Calculations with PBEsol in VASP were carried out for 16 point defects in crystals that contain barium. The table gives the resulting outward shift of the neighbours, defect formation energy and maximum shift of a host atom.

| crystal | crystal structure | defect | mean outward shift of neighbours (Å) | defect formation energy (eV) | max. shift of a host atom (Å) |
|---|---|---|---|---|---|
| Ba2SrTi3O9 | Amm2 | Ti vacancy (site 1 of 3), cell of 29 atoms | 0.2 | 14.9 | 0.220 |
| BaTiO3 | Amm2 | O vacancy (next to 2 Ti), cell of 29 atoms | 0.1 | 5.6 | 0.162 |
| BaZrO3 | cubic perovskite | Zr vacancy, cell of 39 atoms | 0.1 | 16.4 | 0.140 |
| BaTiB2O6 | R-3 | B vacancy, cell of 29 atoms | 0.1 | 10.3 | 0.192 |
| Ba2TiSnO6 | Amm2 | Ba vacancy, cell of 29 atoms | 0.1 | 9.0 | 0.115 |
| BaLaAlO4 | I4mm | O vacancy (site 1 of 3), cell of 34 atoms | 0.1 | 6.3 | 0.062 |
| BaNaCeAsO6 | F-43m | Na-on-Ce antisite, cell of 40 atoms | 0.1 | 9.5 | 0.303 |
| Ba3HfNb2O9 | P4/mmm | O vacancy (site 4 of 4), cell of 29 atoms | 0.0 | 6.7 | 0.027 |
| BaSrPt2As2 | P-3m1 | Ba vacancy, cell of 23 atoms | 0.0 | 4.0 | 0.067 |
| BaRuO3 | P6_3/mmc | Ba vacancy (site 1 of 2), cell of 39 atoms | 0.0 | 5.6 | 0.315 |
| BaRu2P2 | I4/mmm | P vacancy, cell of 24 atoms | 0.0 | 5.0 | 0.040 |
| Ba2BiSb2 | Immm | Ba vacancy, cell of 24 atoms | 0.0 | 3.3 | 0.116 |
| BaTe2 | I4/mcm | Ba vacancy, cell of 23 atoms | -0.1 | 4.7 | 0.116 |
| BaAu2 | P6/mmm | Au vacancy, cell of 35 atoms | -0.1 | -0.1 | 0.075 |
| Ba3Si6N4O9 | P3 | N vacancy (site 1 of 2), cell of 43 atoms | -0.1 | 6.2 | 0.098 |
| BaCu2Se2 | I4/mmm | Cu-on-Se antisite, cell of 25 atoms | -0.3 | 3.1 | 0.395 |

The highest defect formation energy in the table belongs to the Zr vacancy in BaZrO3, at 16.4 eV. The lowest belongs to the Au vacancy in BaAu2, at -0.1 eV. A larger outward shift of the neighbours generally goes together with a higher defect formation energy in this table. The Ba vacancy in BaSrPt2As2 and the N vacancy in Ba3Si6N4O9 run against this tendency. The Ba vacancy in BaSrPt2As2 has the larger outward shift of the neighbours of the two (0.0 Å against -0.1 Å), yet its defect formation energy is lower (4.0 eV against 6.2 eV). Averaged over the 10 crystals that contain oxygen, the defect formation energy is 9.1 eV. For the others the average is 3.3 eV. For the defect energies, the defects are neutral and atoms are exchanged with the pure elements.